Calculated formation energy and minimum optical phonon frequency of crystals that contain sulfur

I calculated formation energy and minimum optical phonon frequency for 14 crystals that contain sulfur with PET-OMAD-S, using UPET. The results are collected in the table below.

```
crystal     structure  formation energy (eV/atom)  min. optical phonon at Γ (cm⁻¹)
Mg3Zn3TeS5       P3m1                       -1.01                            27.82
ZrSiS          P4/nmm                       -1.35                           129.69
RbYS2            R-3m                       -1.92                            75.97
LiYS2            R-3m                       -1.92                           160.89
MgCu2SeS2        P3m1                       -0.46                            46.66
Ge3SnS4          Cmmm                       -0.31                          -113.34
HgPb2SeS2       P-3m1                       -0.37                            45.88
Ga2TeS         P4/mmm                       -0.25                          -112.08
BePb2SeS2        P3m1                       -0.43                           -88.86
Cd4HgS5          P3m1                       -0.54                            14.67
Hg5Se4S           R3m                       -0.19                            15.94
PdSeS          P2_1/c                       -0.30                            22.26
ZrSnS4            I-4                       -0.73                            68.15
MgPb3Se2S2         Cm                       -0.72                            44.46
```

- Averaged over the 6 crystals that contain selenium, the formation energy is -0.41 eV/atom, against -1.00 eV/atom for the remaining ones.
- In most cases a higher minimum optical phonon frequency goes along with a lower formation energy.
- MgCu2SeS2 and Mg3Zn3TeS5 are an exception. MgCu2SeS2 has the higher minimum optical phonon frequency (46.66 cm⁻¹ against 27.82 cm⁻¹). Yet its formation energy is higher, at -0.46 eV/atom against -1.01 eV/atom.

The table gives phonon frequencies. I have written imaginary ones as negative values, and each of them indicates that the structure is not stable in this arrangement. I note that calculations like these cannot tell which of the crystals can be made. Some of them exist only on paper.